## Calculated formation energy and band gap of crystals of 5 elements

For 8 crystals of 5 elements, I ran WC calculations in SIESTA and collected the formation energy and band gap in the table below.

| crystal | structure | formation energy (eV/atom) | band gap (eV) |
|---|---|---|---|
| ZrHfCo4Si3Ge | Amm2 | -0.7333 | 0.0 |
| ZnCu2GeSe2S2 | Pmn2_1 | -0.3536 | 0.3 |
| BaSrTiVO6 | Pmmm | -3.1898 | 0.0 |
| Al2Ga3InAs5N | Cm | -0.2833 | 0.0 |
| LiTaNbAgO6 | R3 | -2.4643 | 2.0 |
| BaSrMnCoO5 | Pmmm | -2.2302 | 0.0 |
| Zn4Si2GeSnN8 | P1 | -0.6453 | 1.9 |
| MgZn2Al3Sb3Te3 | Cm | -0.2746 | 1.4 |

I could not find a consistent link between the formation energy and the band gap in these data. Averaged over the 3 entries that contain oxygen, the formation energy is -2.6281 eV/atom. The remaining crystals average -0.4580 eV/atom.